## Computed band gaps across crystals of space group Fm-3m

Listed below are the band gaps of 9 crystals of space group Fm-3m. The numbers come from calculations with PBE as the method and SIESTA 5.4.2 as the code. Before these calculations, the crystal structures had been relaxed with r2SCAN. The mean atomic mass in the table is not a calculated result but follows directly from the formula.

```
crystal    mean atomic mass (u)  band gap (eV)
Ca2MgWO6                     38          2.799
Ca2TiSiO6                    25          2.467
ZrTiPb2O6                    65          2.360
Cs2GeCl6                     61          2.249
K2SeBr6                      71          1.497
Cs2PtBr6                    104          1.216
BaSrIn6                     114          0.000
Cs2WCl6                      74          0.000
BaSrSn6                     117          0.000
```

Averaged over the 3 crystals that contain oxygen, the band gap is 2.542 eV, and over the remaining ones it is 0.827 eV. As a rule, where the band gap is larger, the mean atomic mass is lower. The band gap of Ca2MgWO6 is larger than that of Ca2TiSiO6, 2.799 eV compared with 2.467 eV, and still its mean atomic mass is higher: 38 u for Ca2MgWO6, 25 u for Ca2TiSiO6.